# Table of shear modulus and elastic constant C33 for crystals of space group P3m1

The values of shear modulus and elastic constant C33 in this table are calculated, not measured. They come from PBE runs in VASP for 18 crystals of space group P3m1. The mean atomic mass is not a calculated result. It follows from the formula.

| crystal | shear modulus (GPa) | C33 (GPa) | mean atomic mass (u) |
|---|---|---|---|
| YGaO3 | 42.2 | 44.10 | 41 |
| Cd4Te2SeS | 13.8 | 69.07 | 102 |
| Mg2Cd2TeSe3 | 14.3 | 69.18 | 80 |
| Cd3TeSeS | 14.2 | 72.49 | 96 |
| Zn3TeSeS | 26.2 | 104.64 | 72 |
| ZnCd2S3 | 20.3 | 105.75 | 64 |
| Al3BiSbP | 27.2 | 107.18 | 74 |
| Si4GeSn | 49.2 | 154.75 | 51 |
| CaTiSeO2 | 38.6 | 162.87 | 40 |
| GaAlP2 | 48.0 | 172.16 | 40 |
| Ga3AsPN | 42.3 | 180.90 | 55 |
| ZnCo3Si5 | 39.2 | 185.54 | 43 |
| MgCo2O3 | 26.5 | 199.45 | 32 |
| ScAlIn2N4 | 56.6 | 219.51 | 45 |
| GaInN2 | 69.3 | 284.23 | 53 |
| Si3GeC4 | 175.2 | 503.48 | 26 |
| B4AsPN2 | 134.7 | 592.71 | 22 |
| B2PN | 185.4 | 643.89 | 17 |

Crystals with a higher shear modulus mostly have a higher elastic constant C33 as well. The tendency has exceptions. YGaO3 has a higher shear modulus than ZnCd2S3, at 42.2 GPa against 20.3 GPa. Yet its elastic constant C33 is lower, at 44.10 GPa against 105.75 GPa.

Split the table into the 5 crystals that contain nitrogen and the rest. The mean shear modulus is 97.7 GPa for the first group and 41.1 GPa for the second. B2PN has the highest shear modulus in the table, at 185.4 GPa. Cd4Te2SeS has the lowest, at 13.8 GPa.

These results do not settle whether each crystal can be made. Some are purely theoretical.